The following table gives elastic constant C12 and elastic constant C11 for 14 crystals that contain germanium. The values were obtained with CHGNet 0.3.0, as implemented in the chgnet package.

| crystal | C12 (GPa) | C11 (GPa) |
|---|---|---|
| GeO2 (P4_12_12) | 5 | 49.28 |
| GeSn (zinc blende) | 36 | 35.58 |
| Si2Ge (P3m1) | 51 | 85.52 |
| ZnCu2GeS4 (I-42m) | 62 | 76.07 |
| Sr2MnGeO6 (P-3m1) | 65 | 155.67 |
| ZnGeN2 (P3m1) | 76 | 185.30 |
| Ca2TiGeO6 (P4/mmm) | 124 | 324.09 |
| Ca2VGeO6 (P4/mmm) | 159 | 258.70 |
| GeO2 (rutile) | 159 | 228.52 |
| Ni3Ge (Cu3Au type) | 170 | 210.42 |
| ZrHfGeO6 (P3m1) | 188 | 317.02 |
| HfGeO4 (R-3m) | 214 | 371.43 |
| CoGe (CsCl type) | 230 | 250.76 |
| GeC (rock salt) | 249 | 358.37 |

In this set, GeO2 (P4_12_12) has the lowest elastic constant C12, 5 GPa, and GeC the highest, 249 GPa. In general, the elastic constant C12 is higher where the elastic constant C11 is higher. Ca2TiGeO6 and Ni3Ge run against this tendency. The elastic constant C11 is 324.09 GPa for Ca2TiGeO6 and 210.42 GPa for Ni3Ge, but the elastic constant C12 of Ca2TiGeO6, 124 GPa, is lower than that of Ni3Ge, 170 GPa.